Listed below are band gap and effective electron mass of 7 crystals that contain hafnium. All values were calculated with PBEsol using Quantum ESPRESSO 7.5. Before these calculations, all structures had been relaxed with r2SCAN.

| crystal | structure | band gap (eV) | electron mass (mₑ) |
|---|---|---|---|
| Hf3Ge3N8 | P-6 | 1.573 | 0.3 |
| Sr2ZrHfO6 | P2_1/c | 3.851 | 0.7 |
| BaSrHf2O6 | I-42m | 3.920 | 0.6 |
| SrHfO3 | I4/mcm | 4.133 | 0.6 |
| ZrHfSiGeO8 | I-4 | 4.286 | 2.5 |
| Hf2SiGeO8 | I-4 | 4.610 | 1.2 |
| HfO2 | C2/m | 4.999 | 2.8 |

Where the band gap is larger, the effective electron mass is mostly larger too. An exception is SrHfO3. Its band gap, 4.133 eV, is larger than that of Sr2ZrHfO6, 3.851 eV, but its effective electron mass, 0.6 mₑ, is smaller than the 0.7 mₑ of Sr2ZrHfO6. Band gap ranges from 1.573 eV for Hf3Ge3N8 to 4.999 eV for HfO2. The band gaps from PBEsol usually fall short of measured ones.